Below are the ionisation energy and minimum direct gap of 11 films that contain iodine. They were calculated, not measured. The method was PBEsol, and the program was GPAW.

| crystal | crystal structure | film | ionisation energy (eV) | minimum direct gap (eV) |
|---|---|---|---|---|
| Cs2TeI6(111) | Fm-3m | 13.4 Å | 5.68 | 1.34 |
| CuI(110) | zinc blende | 6.3 Å | 4.87 | 1.40 |
| Tl3IBr2(11-20) | P-6m2 | 6.8 Å | 5.24 | 2.12 |
| Li3Ag2I5(001) | – | 15 Å, Ag at the surface | 5.03 | 2.42 |
| Cd2PI(11-20) | R3m | 4.3 Å | 5.70 | 2.47 |
| NaI(110) | rock salt | 6.8 Å | 5.43 | 2.99 |
| RbI(110) | CsCl type | 9.2 Å | 4.92 | 3.13 |
| Cs3I2Br(100) | Cmmm | 12.6 Å | 4.83 | 3.38 |
| CsI(001) | rock salt | 11.5 Å | 5.47 | 3.95 |
| Cs2RbI3(110) | I4/mmm | 7.5 Å | 5.51 | 3.97 |
| LiI(001) | rock salt | 11.8 Å | 6.04 | 4.31 |

No crystal in the table exceeds the ionisation energy of LiI(001), which is 6.04 eV. None falls below that of Cs3I2Br(100), which is 4.83 eV. In this table, the minimum direct gap does not follow the ionisation energy in any clear way. CuI(110) and Cs3I2Br(100) are close in ionisation energy, with 4.87 eV and 4.83 eV. They are far apart in minimum direct gap, with 1.40 eV and 3.38 eV.